Results for crystals that contain phosphorus: band gaps

We ran rev-vdW-DF2 calculations in Quantum ESPRESSO 7.5 for 7 crystals that contain phosphorus, and the table shows the resulting band gaps. We started from structures that had been relaxed with r2SCAN. Unlike the other columns, the mean atomic mass is worked out from the formula alone.

| crystal | structure | mean atomic mass (u) | band gap (eV) |
|---|---|---|---|
| B2PN | Pmn2_1 | 16.7 | 0.47 |
| Ga4As3P | Amm2 | 66.8 | 0.55 |
| Al4In2SbAs3P2 | Cm | 62.2 | 0.73 |
| ZnP2 | P2_1/c | 42.4 | 0.73 |
| B6Sb5P | P31m | 58.7 | 0.79 |
| Al6SbAs3P2 | Cm | 47.5 | 0.87 |
| Na2PC2N | Pmm2 | 19.2 | 2.26 |

The band gap spans from 0.47 eV for B2PN up to 2.26 eV for Na2PC2N. We see no clear connection between mean atomic mass and band gap across these crystals.